Calculated formation energy and band gap of crystals of space group R-3m that contain chlorine

The table below lists the formation energy and band gap of 7 crystals of space group R-3m that contain chlorine, calculated with PBEsol in CP2K. It should be kept in mind that the mean atomic mass follows from the formula and is therefore not an outcome of the calculations.

```
crystal      formation energy (eV/atom)  band gap (eV)  mean atomic mass (u)
Cu2H3ClO3                       −0.8090          0.000                  23.7
Cs4GaPCl12                      −1.4827          0.355                  58.8
CsCdCl3                         −1.5427          2.930                  70.3
CsZnCl3                         −1.5429          2.935                  60.9
Cs4VGaCl12                      −1.6341          0.000                  59.9
Cs4NbGaCl12                     −1.7294          0.538                  62.2
Cs4TaGaCl12                     −1.7656          1.062                  67.1
```

On the whole, the mean atomic mass is higher where the band gap is larger. Compared with Cs4TaGaCl12, CsZnCl3 has the larger band gap (2.935 eV against 1.062 eV) and nevertheless the lower mean atomic mass (60.9 u against 67.1 u), contrary to the tendency. In the sequence Cs4VGaCl12 0.000 eV, Cs4NbGaCl12 0.538 eV, Cs4TaGaCl12 1.062 eV, where only one element changes down a group, each step brings a rise in the band gap. It is generally the case that PBEsol yields band gaps smaller than those obtained by measurement.